### Crystals that contain oxygen: Young's modulus, bulk modulus and mean nearest-neighbour distance

Below you'll find the Young's modulus, bulk modulus and mean nearest-neighbour distance of 8 crystals that contain oxygen. Everything was calculated in MACE 0.3.16 at the MACE-MPA-0 level.

```
crystal             Young's modulus (GPa)  bulk modulus (GPa)  mean nearest-neighbour distance (Å)
Eu2TiSnO6 (P4/mmm)                 229.86                 164                                2.142
AlIn2RuO6 (R-3)                    160.96                 150                                1.983
Zn6CuO7 (Imm2)                      92.93                 125                                1.994
ZrGeO4 (R-3m)                      192.13                 212                                2.094
Sc3InO6 (Cm)                       138.62                 143                                2.061
TiTaPb2O6 (Fm-3m)                  170.50                 157                                2.189
BaSrHfGeO6 (F-43m)                 245.58                 159                                2.140
Gd2AlGaO6 (Cm)                     154.72                 140                                1.961
```

TiTaPb2O6 has the largest mean nearest-neighbour distance here, 2.189 Å. At the other end is Gd2AlGaO6, with 1.961 Å. Roughly speaking, crystals with a larger mean nearest-neighbour distance tend to have a higher bulk modulus too. It doesn't hold for TiTaPb2O6 compared with ZrGeO4. Its mean nearest-neighbour distance is larger (2.189 Å against 2.094 Å), yet its bulk modulus, at 157 GPa, is lower than that of ZrGeO4, at 212 GPa.